## Comparison of crystals of space group Immm by calculated density, shear modulus and bulk modulus

Calculations with PET-MAD-S 1.6 in UPET were carried out for 15 crystals of space group Immm. The resulting density, shear modulus and bulk modulus are summarized in the table.

| crystal | density (g/cm³) | shear modulus (GPa) | bulk modulus (GPa) |
|---|---|---|---|
| AlIn2N3 | 7.4 | 122.5 | 207.75 |
| Sc6InN7 | 5.0 | 150.8 | 195.19 |
| Al2InN3 | 6.0 | 144.2 | 239.54 |
| HfTi4N5 | 7.3 | 147.3 | 242.17 |
| Hf2VCN2 | 11.3 | 138.7 | 242.71 |
| Cd7Se5S2 | 6.7 | 31.8 | 68.56 |
| NbVB4 | 6.0 | 205.2 | 220.56 |
| Y2AlN3 | 5.4 | 108.6 | 169.53 |
| Hf2NbCN2 | 11.7 | 140.2 | 223.34 |
| Y2Sc2InN5 | 5.8 | 122.4 | 170.37 |
| Ba2SrS3 | 4.1 | 29.6 | 47.00 |
| TaV2C3 | 9.1 | 131.0 | 237.52 |
| W3MoSi8 | 9.1 | 175.2 | 200.39 |
| La3Au4Sn4 | 10.1 | 29.4 | 71.60 |
| Sn3Se2S | 5.7 | 15.9 | 51.26 |

The highest shear modulus in the table is found for NbVB4 (205.2 GPa), and the lowest shear modulus for Sn3Se2S (15.9 GPa). Crystals with a higher bulk modulus tend to have a higher shear modulus as well. One deviation is seen for Hf2VCN2 compared with NbVB4: the bulk modulus is higher for Hf2VCN2 (242.71 GPa) than for NbVB4 (220.56 GPa), whereas the shear modulus of Hf2VCN2 (138.7 GPa) is lower than that of NbVB4 (205.2 GPa). When the table is divided into the 3 crystals that contain sulfur and the others, mean shear moduli of 25.8 GPa and 134.6 GPa are found, respectively.